Using FLEUR MaX-R8.1 and PBE, the band gaps were calculated for 9 crystals of space group Pm that contain nitrogen. The results are tabulated below. The mean atomic mass is not a calculated result but follows directly from the chemical formula.

| crystal | mean atomic mass (u) | band gap (eV) |
|---|---|---|
| Al2GaInN4 | 36.8 | 1.59 |
| GaAlN2 | 31.2 | 2.79 |
| Y4Sc2AlInN8 | 43.7 | 0.64 |
| Sc3GaN4 | 32.6 | 1.18 |
| Hf4W2C3N3 | 96.6 | 0.00 |
| TaNb2CN2 | 67.8 | 0.00 |
| Ga3InN4 | 47.5 | 0.84 |
| Hf4Ti2C3N3 | 74.0 | 0.00 |
| Ga2In2AsN3 | 60.8 | 0.00 |

Splitting the table by whether the crystals contain aluminium gives mean band gaps of 1.67 eV for those 3 and 0.34 eV for the rest. Crystals with a higher mean atomic mass tend to have a smaller band gap, although the trend is not without exceptions. Al2GaInN4 and Sc3GaN4 run counter to this tendency. Al2GaInN4 has the higher mean atomic mass of the two, 36.8 u against 32.6 u, but a larger band gap, 1.59 eV against 1.18 eV.